This table covers 9 crystals of space group F-43m. For each of them it gives the formation energy and volume per atom. The values come from PBE+U calculations run in VASP.

```
crystal,formation energy (eV/atom),volume per atom (Å³)
Eu4MgPt,-0.414,34.68
Eu3Tb5In2Pt2,-0.616,29.20
Eu5Ni6Sn14Pb4,-0.259,24.81
Mn5HgO8,-1.756,12.35
Mn4Sn4O13,-1.724,11.74
Cr4CdCoO8,-2.125,11.46
MnCr4CoO8,-2.230,11.08
MnFeNi4O8,-1.338,10.52
TiNi4GeO8,-1.956,10.45
```

The volume per atom ranges from 10.45 Å³ for TiNi4GeO8 to 34.68 Å³ for Eu4MgPt. Where the volume per atom is larger, the formation energy is mostly higher too. Mn5HgO8 and MnFeNi4O8 go against this tendency. Mn5HgO8 has the larger volume per atom, 12.35 Å³ against 10.52 Å³. Yet its formation energy is lower, -1.756 eV/atom against -1.338 eV/atom. The mean volume per atom is 11.27 Å³ for the 6 crystals that contain oxygen. For the rest it is 29.56 Å³.